### Density and volume per atom for a set of crystals that contain aluminium

The table lists density and volume per atom for 14 crystals that contain aluminium, calculated with PBE in VASP. The mean atomic mass is taken from the formula, not computed.

| crystal | structure | mean atomic mass (u) | density (g/cm³) | volume per atom (Å³) |
|---|---|---|---|---|
| Al3GaSbAs3 | R3m | 62.15 | 4.1 | 25.18 |
| Al4As2PN | R3m | 37.84 | 3.2 | 19.39 |
| Al3Ge2 | P4/mbm | 45.24 | 4.1 | 18.16 |
| Al8Cu2PtRh | C222 | 53.41 | 5.7 | 15.48 |
| AlGa3Sb2As2 | P1 | 78.69 | 4.9 | 26.88 |
| Cr2AlC | P6_3/mmc | 35.75 | 5.3 | 11.10 |
| AlB3As2N2 | Imm2 | 29.66 | 3.0 | 16.33 |
| Cs3NbAl2C3 | P-62m | 64.63 | 4.7 | 22.97 |
| LiY6Al | P-6m2 | 70.92 | 4.2 | 28.29 |
| AlSn3 | P4/mmm | 95.78 | 6.3 | 25.23 |
| Al3In3AsP5 | Cm | 54.60 | 3.8 | 23.87 |
| Al4InCuS8 | R3m | 38.77 | 3.4 | 18.87 |
| YAl3Ga2N6 | Cm | 32.78 | 4.5 | 12.15 |
| AlB5N6 | P3m1 | 13.76 | 3.4 | 6.71 |

Of all entries, LiY6Al reaches the largest volume per atom, 28.29 Å³, while AlB5N6 has the smallest volume per atom, 6.71 Å³. A larger volume per atom generally goes with a higher mean atomic mass here, though not in every case. Not every pair fits. Although the volume per atom of Al4As2PN is larger than that of Al8Cu2PtRh (19.39 Å³, 15.48 Å³), its mean atomic mass, 37.84 u, is lower than the 53.41 u of Al8Cu2PtRh. Although Al3GaSbAs3 and AlSn3 almost match in volume per atom, at 25.18 Å³ and 25.23 Å³, their mean atomic masses differ clearly, at 62.15 u and 95.78 u.